**Density of states near the Fermi level, mean nearest-neighbour distance and surface energy in films that contain iridium**

The following table gives density of states near the Fermi level, mean nearest-neighbour distance and surface energy for 8 films that contain iridium. Each value is a calculated one. The method is r2SCAN, and the program is VASP.

| crystal | crystal structure | film | DOS within 0.2 eV of the Fermi level (states/eV per atom) | mean nearest-neighbour distance (Å) | surface energy (J/m²) |
|---|---|---|---|---|---|
| IrRuO4(010) | Cmmm | 9.5 Å | 0.541 | 1.944 | 1.59 |
| PtIrSiGe(100) | Pmn2_1 | 5.4 Å | 0.416 | 2.389 | 1.76 |
| TiIrSi2(001) | P2_1/m | 6.0 Å | 0.770 | 2.392 | 1.97 |
| CdIr4(10-11) | R-3m | 4.7 Å | 1.182 | 2.577 | 2.19 |
| ZrIr2MoSi2(100) | Pmn2_1 | 3.8 Å | 0.733 | 2.471 | 2.49 |
| PdIr5(10-10) | P-3m1 | 9.4 Å | 1.115 | 2.646 | 2.77 |
| IrRu(10-10) | P-3m1 | 7.0 Å | 1.152 | 2.602 | 2.87 |
| NbIrSi(001) | Pnma | 7.3 Å | 0.691 | 2.475 | 2.93 |

Of all crystals here, PdIr5(10-10) has the largest mean nearest-neighbour distance, with 2.646 Å. At the other end is IrRuO4(010), with 1.944 Å. There is a trend between the mean nearest-neighbour distance and the density of states near the Fermi level. Crystals with a larger mean nearest-neighbour distance mostly show a higher density of states near the Fermi level. PdIr5(10-10) and CdIr4(10-11) go against this trend. PdIr5(10-10) has the larger mean nearest-neighbour distance of the two, 2.646 Å against 2.577 Å. Yet its density of states near the Fermi level is lower: 1.115 states/eV per atom against 1.182 states/eV per atom. With 2.389 Å and 2.392 Å, PtIrSiGe(100) and TiIrSi2(001) hardly differ in mean nearest-neighbour distance. In density of states near the Fermi level they clearly do, with 0.416 states/eV per atom and 0.770 states/eV per atom.